Computed electron affinity, band gap and ionisation energy across films with (11-20) faces

Below are 12 films with (11-20) faces with their electron affinity, band gap and ionisation energy, each calculated in GPAW 26.7.0 using HSE06@PBE. These calculations use structures relaxed earlier with LDA.

```
crystal           crystal structure    film  electron affinity (eV)  band gap (eV)  ionisation energy (eV)
Sr2CaF6(11-20)                P-3m1   7.9 Å                   0.781            7.6                   8.393
Na2BrCl(11-20)                 R-3m  11.9 Å                   1.677            5.3                   6.934
Li3Sb(11-20)               P6_3/mmc   4.6 Å                   2.384            1.4                   3.744
MgSnSeS(11-20)                  R3m   3.9 Å                   2.651            3.0                   5.687
LiBSe2(11-20)                  P3m1   8.8 Å                   2.768            2.2                   4.952
LiGaO2(11-20)                  R-3m   4.3 Å                   3.024            3.7                   6.755
Zn2TeSe(11-20)                 P3m1   8.2 Å                   3.098            2.9                   5.989
MgHgS2(11-20)                   R3m   6.1 Å                   3.660            2.8                   6.470
MgGeO3(11-20)                   R-3   4.9 Å                   3.684            4.5                   8.161
Al2AsP(11-20)                  P3m1   5.9 Å                   4.211            1.8                   6.011
In3AsP2(11-20)                 P3m1   6.2 Å                   4.428            1.0                   5.457
Li2NbBiO6(11-20)                R-3  10.3 Å                   5.838            2.5                   8.366
```

Crystals with a larger band gap tend to have a higher ionisation energy as well. Exceptions exist, among them MgSnSeS(11-20) and Li2NbBiO6(11-20). The band gap of MgSnSeS(11-20) is larger (3.0 eV versus 2.5 eV), while its ionisation energy is lower (5.687 eV versus 8.366 eV). The band gap ranges from 1.0 eV for In3AsP2(11-20) to 7.6 eV for Sr2CaF6(11-20).